### A table of molybdenum-doped crystals with their change in volume per atom, substitution energy, density of states near the Fermi level and distance to the site's neighbours

We consider 13 molybdenum-doped crystals. Their change in volume per atom, substitution energy, density of states near the Fermi level and distance to the site's neighbours, given in the table, are results of PBE calculations carried out in the unnamed code.

```
crystal,crystal structure,defect,change in volume (%),substitution energy (eV),DOS within 0.4 eV of the Fermi level (states/eV per atom),mean distance to neighbours (Å)
HfTi3,P4/mmm,"Mo-doped, cell of 32 atoms",-1.35,0.190,1.68,2.98
TiAu4,I4/m,"Mo-doped, cell of 30 atoms",0.25,2.801,0.60,2.90
W2B,I4/mcm,"Mo-doped, −2% biaxial strain in the (001) plane, cell of 24 atoms",-0.07,-0.142,0.55,2.76
TaRe,Cmmm,"Mo-doped, cell of 32 atoms",0.16,-0.071,0.55,2.78
TiWSi2,P-6m2,"Mo-doped, cell of 36 atoms",-0.02,-0.388,0.52,2.57
ZrTi3N4,Cmmm,"Mo-doped, cell of 32 atoms",-1.23,2.583,0.41,2.21
TaNb3C3,R3m,"Mo-doped, +1.5% biaxial strain in the (0001) plane, cell of 28 atoms",-0.55,0.455,0.38,2.15
HfTi2WO8,Cmm2,"Mo-doped, cell of 24 atoms",0.63,3.334,0.37,2.08
HfNbW2C3,R3m,"Mo-doped, cell of 28 atoms",-0.87,0.674,0.34,2.16
ZrSi2,Cmcm,"Mo-doped, cell of 30 atoms",-1.61,2.035,0.33,2.75
NbSiC2,P3m1,"Mo-doped, cell of 32 atoms",-0.84,0.701,0.32,2.02
IrWO5,Amm2,"Mo-doped, cell of 28 atoms",-0.09,0.634,0.31,1.95
ZrHf2CN2,P3m1,"Mo-doped, cell of 24 atoms",-1.20,2.458,0.29,2.31
```

The highest density of states near the Fermi level in the table belongs to Mo-doped HfTi3 (1.68 states/eV per atom), the lowest to Mo-doped ZrHf2CN2 (0.29 states/eV per atom). A larger distance to the site's neighbours is generally accompanied by a higher density of states near the Fermi level in this table. The tendency does not hold in every case. Compare Mo-doped ZrHf2CN2 and Mo-doped HfTi2WO8: the former has the larger distance to the site's neighbours (2.31 Å against 2.08 Å), but its density of states near the Fermi level is lower (0.29 states/eV per atom against 0.37 states/eV per atom). Consider, too, Mo-doped ZrSi2 and Mo-doped ZrTi3N4. Here Mo-doped ZrSi2 has the larger distance to the site's neighbours, 2.75 Å against 2.21 Å, while its density of states near the Fermi level of 0.33 states/eV per atom is lower than that of Mo-doped ZrTi3N4 (0.41 states/eV per atom). All defects considered here are neutral. Their energies are given for atoms exchanged with the pure elements.